## A comparison of distance to the site's neighbours and change in volume per atom across point defects in crystals that contain magnesium

For 16 point defects in crystals that contain magnesium, we collect here the distance to the site's neighbours and change in volume per atom as obtained from PET-OMat-S calculations carried out in UPET.

| crystal | crystal structure | defect | mean distance to neighbours (Å) | change in volume (%) |
|---|---|---|---|---|
| Mg2Zn3CdO6 | P3m1 | Al-doped, cell of 36 atoms | 1.814 | -0.354 |
| Mg2GeO4 | spinel | Ga-doped, cell of 56 atoms | 1.898 | 0.654 |
| Mg2Pd3Si | R-3m | Ge-doped, cell of 24 atoms | 2.520 | 1.056 |
| MgAl2 | Cmcm | Cd-doped, cell of 36 atoms | 3.021 | 1.059 |
| Mg4AsCl5 | P-62m | Br-doped, cell of 30 atoms | 2.645 | 1.507 |
| Mg2SeS | P-4m2 | Sb-doped, cell of 32 atoms | 2.749 | 2.037 |
| MgCu3Se2S2 | P3m1 | Ga-doped, cell of 32 atoms | 2.315 | -0.672 |
| Mg4ZnO5 | R-3m | Li-doped, cell of 40 atoms | 2.166 | 0.223 |
| MgZn2O3 | Cm | Cu-doped, cell of 36 atoms | 2.018 | -0.176 |
| MgAgSb | P4/nmm | Si-doped, cell of 24 atoms | 2.820 | -2.138 |
| MgHgSe2 | R3m | 12.5% As | 2.600 | -0.026 |
| MgZn3Te4 | Amm2 | 6.25% Sb, −0.75% biaxial strain in the (001) plane | 2.622 | 0.260 |
| Mg4TeO7 | F-43m | Ga-doped, cell of 24 atoms | 1.868 | 2.083 |
| Mg2SnO4 | spinel | V-doped, cell of 28 atoms | 1.866 | -1.547 |
| MgZnO2 | P-4m2 | In-doped, cell of 32 atoms | 2.120 | 2.809 |
| Mg2Zn2BeS5 | R3m | Sb-doped, cell of 40 atoms | 2.483 | 2.443 |

In terms of distance to the site's neighbours, the table spans from Al-doped Mg2Zn3CdO6, at 1.814 Å, up to Cd-doped MgAl2, at 3.021 Å. Within this table, the distance to the site's neighbours and the change in volume per atom show no clear relation to each other.